The mean nearest-neighbour distance and band gap of 16 crystals that contain oxygen were calculated with PBE+D3(BJ), using Quantum ESPRESSO 7.5, and are collected in the table.

| crystal | structure | mean nearest-neighbour distance (Å) | band gap (eV) |
|---|---|---|---|
| Ba3PbO | Pm-3m | 2.96 | 0.0 |
| Ba2TeO | P3m1 | 2.76 | 1.2 |
| Ba2SeO | P3m1 | 2.71 | 1.9 |
| Mg2SO | P4/mmm | 2.37 | 3.3 |
| Mg4SO3 | Pm-3m | 2.26 | 3.9 |
| BaGeCO | P3m1 | 2.09 | 0.5 |
| GaAgO2 | P4/mmm | 2.08 | 0.0 |
| GaInO2 | P-6m2 | 2.05 | 0.0 |
| AgO2 | Cmcm | 2.04 | 0.0 |
| GeSnCO | P3m1 | 2.03 | 0.0 |
| MgCuO2 | P4/mmm | 2.00 | 0.0 |
| AgPO2 | P4mm | 1.95 | 0.0 |
| GeO2 | P-3m1 | 1.93 | 3.1 |
| Al2O3 | R-3 | 1.86 | 5.8 |
| RbHO | P2_1/m | 1.58 | 3.2 |
| MgCdH4O4 | C2/m | 1.22 | 2.4 |

AgPO2 (1.95 Å) and GeO2 (1.93 Å) are nearly matched in mean nearest-neighbour distance. Their band gap, by contrast, is 0.0 eV and 3.1 eV, respectively. Within the present data, the mean nearest-neighbour distance gives no clear indication of the band gap. Separating the 3 crystals that contain silver from the others gives mean band gap values of 0.0 eV and 1.9 eV, respectively.